Listed here are 9 crystals that contain sodium with their volume per atom, refractive index and effective hole mass. All values were calculated with r2SCAN in the unnamed code.

```
crystal	volume per atom (Å³)	long-wavelength refractive index	hole mass (mₑ)
Na4WMoO8 (F-43m)	13.4	1.664	6.021
Na2WO4 (spinel)	13.4	1.653	5.055
NaZr2BiO6 (R3)	13.7	2.183	3.543
NaTi2BiO6 (R3)	11.8	2.433	2.428
KNa2SbS4 (I-42m)	25.1	2.012	1.131
Na3Y3Se2S4 (P-1)	23.6	2.224	0.589
NaYSeS (Cm)	24.1	2.247	0.574
NaLiTe (P4/nmm)	25.0	2.152	0.529
NaZn2AlTe4 (I-42m)	31.3	2.564	0.355
```

Among these crystals, the highest refractive index belongs to NaZn2AlTe4, at 2.564, and the lowest to Na2WO4, at 1.653. There is a tendency for the refractive index to be lower where the effective hole mass is larger. For NaTi2BiO6 and NaLiTe, the tendency is reversed. Although NaTi2BiO6 has the larger effective hole mass (2.428 mₑ against 0.529 mₑ), its refractive index of 2.433 is higher than that of NaLiTe, 2.152. Whether every crystal listed here can actually be made is not something these calculations reveal, and some are known only on paper.